Calculations with PBEsol in GPAW 26.7.0 give the volume per atom, density and formation energy of the 12 crystals of space group P4mm listed here.

| crystal | volume per atom (Å³) | density (g/cm³) | formation energy (eV/atom) |
|---|---|---|---|
| W3MoS12 | 28.89 | 3.7 | −0.058 |
| TiTaCo9Mo | 11.27 | 10.5 | −0.221 |
| Fe2Co3Ni3 | 10.68 | 9.0 | −0.039 |
| KIn2SbC | 27.28 | 4.9 | 0.526 |
| Ti2Al3IrRu4 | 13.66 | 9.4 | −0.768 |
| Al3NiCuIr | 12.72 | 8.6 | −0.604 |
| ZrMnCu2 | 14.53 | 7.8 | 0.086 |
| Al9NiAgIr | 14.88 | 5.6 | −0.202 |
| TiNb2NiCu6 | 13.03 | 8.6 | 0.003 |
| WMoS6 | 28.89 | 3.4 | −0.070 |
| TiTaNbCo9 | 11.41 | 10.3 | −0.260 |
| Sc2CuAg | 18.31 | 5.9 | −0.158 |

As a rule, a higher density goes with a smaller volume per atom, though the pattern is not strict. One counterexample is Ti2Al3IrRu4, whose density of 9.4 g/cm³ is higher than that of Al3NiCuIr (8.6 g/cm³), although its volume per atom, 13.66 Å³, is larger than the 12.72 Å³ of Al3NiCuIr. Although Ti2Al3IrRu4 has the larger volume per atom, it is the denser of the two because its atoms are heavier on average, at 77 u against 66 u for Al3NiCuIr. Density is the mean atomic mass divided by the volume per atom, so this difference accounts for the result. Of the crystals listed, 3 contain cobalt. Their mean volume per atom is 11.12 Å³, while that of the others is 19.13 Å³.